Calculated elastic constant C44, Young's modulus and maximum zone-centre phonon frequency without LO shift of crystals of space group I4/mmm

I calculated the elastic constant C44, Young's modulus and maximum zone-centre phonon frequency without LO shift of 15 crystals of space group I4/mmm with MEAM in LAMMPS and list the results in the table below. The mean atomic mass is taken from the formula of each crystal and does not come from the computations.

<table>
<tr><th>crystal</th><th>C44 (GPa)</th><th>mean atomic mass (u)</th><th>Young's modulus (GPa)</th><th>max. phonon at Γ, no LO shift (cm⁻¹)</th></tr>
<tr><td>Co3Pd2</td><td>148.44</td><td>77.9</td><td>352</td><td>316.30</td></tr>
<tr><td>FeCo2Ni2</td><td>147.67</td><td>58.2</td><td>226</td><td>418.14</td></tr>
<tr><td>Ni8W</td><td>141.61</td><td>72.6</td><td>259</td><td>299.42</td></tr>
<tr><td>Co4Pd</td><td>120.25</td><td>68.4</td><td>272</td><td>294.49</td></tr>
<tr><td>FeCo8</td><td>111.93</td><td>58.6</td><td>221</td><td>273.38</td></tr>
<tr><td>Fe4Ni</td><td>110.79</td><td>56.4</td><td>177</td><td>276.05</td></tr>
<tr><td>Co2Ni</td><td>101.84</td><td>58.9</td><td>230</td><td>279.83</td></tr>
<tr><td>Ni5Pd3</td><td>100.02</td><td>76.6</td><td>190</td><td>274.60</td></tr>
<tr><td>Ni3Pd2</td><td>91.32</td><td>77.8</td><td>188</td><td>282.21</td></tr>
<tr><td>Fe2Ni</td><td>86.37</td><td>56.8</td><td>164</td><td>242.22</td></tr>
<tr><td>Pd8Mo</td><td>80.81</td><td>105.3</td><td>154</td><td>208.91</td></tr>
<tr><td>Co2Cu</td><td>79.24</td><td>60.5</td><td>197</td><td>226.20</td></tr>
<tr><td>CoCu2</td><td>79.17</td><td>62.0</td><td>164</td><td>213.46</td></tr>
<tr><td>V4Pd5</td><td>69.26</td><td>81.8</td><td>151</td><td>239.37</td></tr>
<tr><td>V8Pt</td><td>65.77</td><td>67.0</td><td>162</td><td>271.90</td></tr>
</table>

Co3Pd2 shows the highest elastic constant C44 in the table, 148.44 GPa, while V8Pt shows the lowest, 65.77 GPa. A higher Young's modulus mostly goes along with a higher elastic constant C44 in this set. An exception is found for Co2Cu and Fe4Ni: the Young's modulus of Co2Cu is higher (197 GPa against 177 GPa), yet its elastic constant C44 is lower (79.24 GPa against 110.79 GPa). The tendency fails as well for Co4Pd against FeCo2Ni2: the Young's modulus is higher for Co4Pd (272 GPa vs. 226 GPa), but the elastic constant C44 of Co4Pd is lower (120.25 GPa vs. 147.67 GPa). Although the Young's modulus of FeCo2Ni2 (226 GPa) is close to that of Co2Ni (230 GPa), their elastic constants C44 differ markedly, at 147.67 GPa and 101.84 GPa.